## Elastic constant C11 and volume per atom of crystals that contain bismuth

The table below lists the elastic constant C11 and volume per atom of 13 crystals that contain bismuth, all calculated with PET-OMAD-S in UPET.

```
crystal        structure  C11 (GPa)  volume per atom (Å³)
InAuBi      half-Heusler      80.03                  25.9
BiAsO4            I4_1/a     201.41                  12.7
AlHgBiTe4            I-4      40.98                  33.9
CaSnBi2           P4/mmm      61.18                  28.5
Cu2BiSb            P-6m2     118.29                  19.8
Nb2BiPS4           P-3m1     141.30                  19.5
LiBi              P4/mmm      93.24                  23.1
Ga8Bi2SbP5           R3m      98.56                  23.6
BaMg2Bi2           P-3m1      58.56                  33.4
BaLiBi          P6_3/mmc      59.03                  32.3
LiCuRhBi           F-43m      89.71                  15.6
KCdBi             P4/nmm      44.65                  32.8
Ga2BiP             I-42d      82.93                  25.0
```

In general, the elastic constant C11 goes down as the volume per atom goes up, although not in every case. One case that goes against this is Cu2BiSb compared with LiCuRhBi. With a volume per atom of 19.8 Å³ against 15.6 Å³, Cu2BiSb has the larger volume per atom, but its elastic constant C11 of 118.29 GPa is higher than the 89.71 GPa of LiCuRhBi. The highest elastic constant C11 we found belongs to BiAsO4, at 201.41 GPa. The lowest belongs to AlHgBiTe4, at 40.98 GPa.